Sheets that contain sulfur, with calculated electron affinity, band gap, effective hole mass and ionisation energy

This table gives the electron affinity, band gap, effective hole mass and ionisation energy of 7 sheets that contain sulfur. The values come from PBE calculations run in Quantum ESPRESSO.

| crystal | electron affinity (eV) | band gap (eV) | hole mass (mₑ) | ionisation energy (eV) |
|---|---|---|---|---|
| Zr2Hf2TeSe3S4 | 5.17 | 0.352 | 0.162 | 5.52 |
| HfTiS4 | 5.64 | 0.490 | 0.200 | 6.13 |
| Zr2SeS3 | 5.35 | 0.822 | 0.233 | 6.17 |
| Pb2SO | 2.84 | 1.291 | 0.461 | 4.13 |
| SiPS3 | 4.01 | 1.468 | 0.676 | 5.47 |
| Bi4TeS5 | 5.29 | 1.036 | 1.057 | 6.33 |
| Al2SeS | 4.00 | 2.029 | 2.404 | 6.03 |

A larger electron affinity tends to go with a higher ionisation energy. The rule does not hold for every pair. Against the trend, the ionisation energy of HfTiS4 is lower than that of Bi4TeS5, at 6.13 eV against 6.33 eV. This holds although the electron affinity of HfTiS4 is larger, at 5.64 eV against 5.29 eV. The highest ionisation energy in the table belongs to Bi4TeS5, at 6.33 eV. The lowest belongs to Pb2SO, at 4.13 eV.